**Mean nearest-neighbour distance and minimum direct gap of selected crystals of space group Amm2**

We report the mean nearest-neighbour distance and minimum direct gap of 7 crystals of space group Amm2. All values were obtained from AM05 calculations performed with VASP.

```
crystal    mean nearest-neighbour distance (Å)  minimum direct gap (eV)
TiPN3                                     1.70                      0.6
ScGaB2N4                                  1.72                      2.0
HfPN3                                     1.73                      0.8
Ta3VO10                                   1.82                      1.9
NbGaPb2O6                                 2.03                      2.1
Ta3VSe10                                  2.36                      0.3
TiSnPb2S6                                 2.41                      1.4
```

Of all entries, NbGaPb2O6 shows the largest minimum direct gap, 2.1 eV, whereas the minimum direct gap of Ta3VSe10, 0.3 eV, is the smallest. The minimum direct gap and the mean nearest-neighbour distance do not appear to be correlated in any systematic way for these crystals.